## Debye temperature, volume per atom and Young's modulus of crystals that contain silicon from calculation

Using UPET 0.3.1, we computed the Debye temperature, volume per atom and Young's modulus of 9 crystals that contain silicon at the PET-MAD-S 1.6 level. The results are listed in the table. The mean atomic mass listed in the table is not a calculated quantity but follows directly from the chemical formula.

| crystal | mean atomic mass (u) | elastic Debye temperature (K) | volume per atom (Å³) | Young's modulus (GPa) |
|---|---|---|---|---|
| Si5SnC6 (Pm) | 27.60 | 909.2 | 11.25 | 373 |
| Si3GeC2 (P3m1) | 30.15 | 645.4 | 13.12 | 205 |
| Ti2WSi6 (C2/m) | 49.79 | 584.2 | 13.72 | 261 |
| SiGe (NiAs type) | 50.36 | 336.9 | 17.74 | 87 |
| Sr2Ca2SiGe (Pmn2_1) | 59.35 | 296.0 | 30.34 | 62 |
| VWSiC (Pmm2) | 68.72 | 498.6 | 12.51 | 285 |
| WSiGe (Cmcm) | 94.85 | 503.0 | 14.20 | 362 |
| Hf3Rh3Si2Ge (P-6) | 108.11 | 369.8 | 15.74 | 228 |
| Hf3TaSiC (Aem2) | 126.09 | 369.7 | 15.99 | 257 |

For the majority of entries, a crystal whose Young's modulus is higher than that of another has a smaller volume per atom. Comparing WSiGe and Si3GeC2 shows a deviation from this behaviour, since WSiGe combines a higher Young's modulus (362 GPa against 205 GPa) with a volume per atom that is larger (14.20 Å³ against 13.12 Å³). With a Young's modulus of 373 GPa, Si5SnC6 stands at the upper end of the range, while Sr2Ca2SiGe, at 62 GPa, marks the lower end. A mean Young's modulus of 189 GPa is found for the 5 crystals that contain germanium, and one of 294 GPa for all others.